**Calculated minimum direct gap and formation energy of crystals of space group P3m1**

For 16 crystals of space group P3m1, the minimum direct gap and formation energy were calculated with PBEsol in GPAW 26.7.0. The results follow.

| crystal | minimum direct gap (eV) | formation energy (eV/atom) |
|---|---|---|
| MgZn5O6 | 0.947 | −1.661 |
| Hf3SnO8 | 3.889 | −2.695 |
| Zn3Be3Se5S | 2.042 | −0.728 |
| Cd3HgS4 | 0.396 | −0.536 |
| LuCuPI | 1.557 | −0.618 |
| Hf2Ge3SnO9 | 3.182 | −2.142 |
| Ag2ICl | 0.801 | −0.356 |
| ZnSnSe2 | 0.936 | −0.388 |
| B2SbAs | 1.112 | 0.231 |
| CuAgCl2 | 0.314 | −0.400 |
| Zn2CdS3 | 1.391 | −0.741 |
| ScBN2 | 1.931 | −0.796 |
| ZnCd3Te4 | 0.690 | −0.368 |
| AgBiSe2 | 1.033 | −0.083 |
| Mg2Zn4Se3S3 | 1.623 | −0.895 |
| Mg2Cd2SeS3 | 1.734 | −0.979 |

Where the formation energy is higher, the minimum direct gap is mostly smaller. B2SbAs and Cd3HgS4 depart from this. B2SbAs has the higher formation energy (0.231 eV/atom against −0.536 eV/atom), yet its minimum direct gap is larger (1.112 eV against 0.396 eV).